Table of maximum atomic spin moment and gap between filled and empty levels for phosphorus-doped crystals

The values of maximum atomic spin moment and gap between filled and empty levels in this table are calculated, not measured. They come from PBEsol runs in VASP for 17 phosphorus-doped crystals.

| crystal | crystal structure | defect | max. spin moment of an atom (μB) | gap between filled and empty levels (eV) |
|---|---|---|---|---|
| Rb3NbO8 | I-42m | P-doped, cell of 24 atoms | 0.299 | 0.87 |
| ZnCdSiO4 | I2_12_12_1 | P-doped, cell of 28 atoms | 0.328 | 0.67 |
| HfSiSn2O8 | Cmmm | P-doped, cell of 24 atoms | 0.365 | 0.57 |
| Sr3Al2O6 | I4/mmm | P-doped, cell of 44 atoms | 0.329 | 0.47 |
| LaScTa2O8 | Cm | P-doped, cell of 24 atoms | 0.276 | 0.46 |
| ZnGeO3 | R3c | P-doped, cell of 40 atoms | 0.292 | 0.44 |
| In2SeS2 | I4_1md | P-doped, cell of 40 atoms | 0.261 | 0.34 |
| BaSrTi2O6 | I4mm | P-doped, cell of 40 atoms | 0.316 | 0.23 |
| LaGaS2O | Pbcm | P-doped, cell of 40 atoms | 0.214 | 0.20 |
| Na2Mn2SbAs | P4mm | P-doped, cell of 24 atoms | 3.430 | 0.15 |
| YNbSi2O8 | I-4 | P-doped, cell of 24 atoms | 0.562 | 0.15 |
| V2Mn2O7 | C2/m | P-doped, cell of 33 atoms | 4.200 | 0.12 |
| GeO2 | P4_2/mnm | P-doped, cell of 24 atoms | 0.392 | 0.00 |
| Mg3GaInO6 | R3m | P-doped, cell of 33 atoms | 0.317 | 0.00 |
| K2S | antifluorite | P-doped, cell of 24 atoms | 0.316 | 0.00 |
| TiSn3S8 | R-3m | P-doped, cell of 24 atoms | 0.289 | 0.00 |
| ZrSn3S8 | R-3m | P-doped, cell of 24 atoms | 0.188 | 0.00 |

Knowing the gap between filled and empty levels of a crystal in this table says little about its maximum atomic spin moment. The maximum atomic spin moment ranges from 0.188 μB for P-doped ZrSn3S8 to 4.200 μB for P-doped V2Mn2O7.